### Calculated electron affinity and ionisation energy of films that contain arsenic

Each row of the table is one of 13 films that contain arsenic, and the columns give its electron affinity and ionisation energy. The numbers were calculated in SIESTA with PBE. The atomic positions and cell shapes were taken from a prior relaxation with PBEsol.

```
crystal              crystal structure                    film  electron affinity (eV)  ionisation energy (eV)
AlGaAsN(11-20)                    P3m1                   3.6 Å                   3.050                   5.329
Ga4InAs2P3(11-20)                  R3m                   4.0 Å                   3.541                   5.320
Al2GaAsP2(11-20)                  P3m1                   5.9 Å                   4.941                   5.297
Ga3InAs4(010)                       Cm                   6.1 Å                   4.285                   5.200
GaAs(10-10)                   wurtzite                   3.5 Å                   3.345                   5.197
Al2Ga3As2P3(100)                  Imm2                   7.8 Å                   4.015                   5.156
GaAlAs2(010)                    Pmc2_1                   6.9 Å                   3.636                   5.116
Al2Ga4SbAsP4(11-20)                  –  8 Å, As at the surface                   4.016                   5.019
CoAs2(010)                      P2_1/c                  11.6 Å                   4.743                   4.888
Ga3In2As5(100)                   I-4m2                   8.2 Å                   3.761                   4.757
Ga2SbAs(11-20)                     R3m                   6.2 Å                   4.584                   4.642
Ga3Sb2As(11-20)                   P3m1                   6.3 Å                   4.522                   4.604
LiBeAs(100)                     P4/nmm                  14.9 Å                   2.830                   4.104
```

The ionisation energy ranges from 4.104 eV for LiBeAs(100) to 5.329 eV for AlGaAsN(11-20). In this table the ionisation energy and the electron affinity show no clear relation. The ionisation energy is almost the same for AlGaAsN(11-20) (5.329 eV) and Al2GaAsP2(11-20) (5.297 eV), yet the electron affinity differs clearly, 3.050 eV against 4.941 eV. Of the crystals in the table, 5 contain aluminium. Their ionisation energy averages 5.183 eV, while the other crystals average 4.839 eV.